Exercise: band gap and elastic constant C11 for a set of crystals of space group P3m1 that contain chlorine

In the table, 9 crystals of space group P3m1 that contain chlorine appear with their band gap and elastic constant C11. Each value was calculated with PBEsol in VASP 6.6.1.

```
crystal    band gap (eV)  C11 (GPa)
CsTiTlCl6          2.175      29.24
Ag2ICl             0.812      41.80
Ca2BiCl            0.936      42.38
Ca2SbCl            1.330      46.52
CuAgBrCl           0.322      48.02
Ca2AsCl            1.678      61.79
Ca2PCl             1.860      67.52
Cu2BrCl            0.504      71.14
Mg2AsCl            1.167      79.27
```

Comparing the columns for elastic constant C11 and band gap revealed no clear tendency in either direction. The values Ca2PCl 1.860 eV, Ca2AsCl 1.678 eV, Ca2SbCl 1.330 eV, Ca2BiCl 0.936 eV showed the band gap falling at each step as one element was taken further down its group.